### Volume per atom, minimum optical phonon frequency and maximum zone-centre phonon frequency without LO shift computed for crystals of space group P4/nmm that contain oxygen

For 12 crystals of space group P4/nmm that contain oxygen we calculated the volume per atom, minimum optical phonon frequency and maximum zone-centre phonon frequency without LO shift with MACE-MPA-0, using MACE, and the results are collected in the table below. The mean atomic mass is not a result of the calculations but follows directly from the formula.

```json
[
  {"crystal": "ZnCuO2", "mean atomic mass (u)": 40.2, "volume per atom (Å³)": 13.0, "min. optical phonon at Γ (cm⁻¹)": -91.3, "max. phonon at Γ, no LO shift (cm⁻¹)": 560},
  {"crystal": "KLaTiO4", "mean atomic mass (u)": 41.4, "volume per atom (Å³)": 14.6, "min. optical phonon at Γ (cm⁻¹)": 53.6, "max. phonon at Γ, no LO shift (cm⁻¹)": 855},
  {"crystal": "KLaZrO4", "mean atomic mass (u)": 47.6, "volume per atom (Å³)": 16.5, "min. optical phonon at Γ (cm⁻¹)": 36.4, "max. phonon at Γ, no LO shift (cm⁻¹)": 778},
  {"crystal": "NaAgO", "mean atomic mass (u)": 49.0, "volume per atom (Å³)": 15.2, "min. optical phonon at Γ (cm⁻¹)": -116.3, "max. phonon at Γ, no LO shift (cm⁻¹)": 361},
  {"crystal": "NaLaSO", "mean atomic mass (u)": 52.5, "volume per atom (Å³)": 20.0, "min. optical phonon at Γ (cm⁻¹)": 57.5, "max. phonon at Γ, no LO shift (cm⁻¹)": 484},
  {"crystal": "WO3", "mean atomic mass (u)": 58.0, "volume per atom (Å³)": 14.5, "min. optical phonon at Γ (cm⁻¹)": -54.8, "max. phonon at Γ, no LO shift (cm⁻¹)": 977},
  {"crystal": "KLaHfO4", "mean atomic mass (u)": 60.1, "volume per atom (Å³)": 16.2, "min. optical phonon at Γ (cm⁻¹)": 37.7, "max. phonon at Γ, no LO shift (cm⁻¹)": 770},
  {"crystal": "CeClO", "mean atomic mass (u)": 63.9, "volume per atom (Å³)": 18.8, "min. optical phonon at Γ (cm⁻¹)": 102.1, "max. phonon at Γ, no LO shift (cm⁻¹)": 367},
  {"crystal": "LaBeSbO", "mean atomic mass (u)": 71.4, "volume per atom (Å³)": 19.8, "min. optical phonon at Γ (cm⁻¹)": 62.5, "max. phonon at Γ, no LO shift (cm⁻¹)": 470},
  {"crystal": "CeAsO", "mean atomic mass (u)": 77.0, "volume per atom (Å³)": 17.7, "min. optical phonon at Γ (cm⁻¹)": 75.8, "max. phonon at Γ, no LO shift (cm⁻¹)": 346},
  {"crystal": "Hg3SiO5", "mean atomic mass (u)": 78.9, "volume per atom (Å³)": 14.4, "min. optical phonon at Γ (cm⁻¹)": -139.3, "max. phonon at Γ, no LO shift (cm⁻¹)": 839},
  {"crystal": "AlAuSeO", "mean atomic mass (u)": 79.7, "volume per atom (Å³)": 16.9, "min. optical phonon at Γ (cm⁻¹)": 21.9, "max. phonon at Γ, no LO shift (cm⁻¹)": 494}
]
```

As a rule, though not in every case, the crystals with a larger volume per atom are also those with a higher minimum optical phonon frequency. AlAuSeO and KLaTiO4 go against this tendency: with a volume per atom of 16.9 Å³, AlAuSeO exceeds KLaTiO4 (14.6 Å³) in this respect, yet its minimum optical phonon frequency, 21.9 cm⁻¹, is lower than that of KLaTiO4, 53.6 cm⁻¹. Going down the group in the series KLaTiO4 14.6 Å³, KLaZrO4 16.5 Å³, KLaHfO4 16.2 Å³, the volume per atom does not change in one direction throughout. Across the table, the volume per atom ranges from 13.0 Å³ for ZnCuO2 to 20.0 Å³ for NaLaSO. Although the volume per atom is almost identical for KLaTiO4 (14.6 Å³) and WO3 (14.5 Å³), the minimum optical phonon frequency is 53.6 cm⁻¹ for the former and -54.8 cm⁻¹ for the latter.

Where the phonon table shows a negative frequency, this denotes an imaginary frequency, so the structure cannot be considered stable in this form.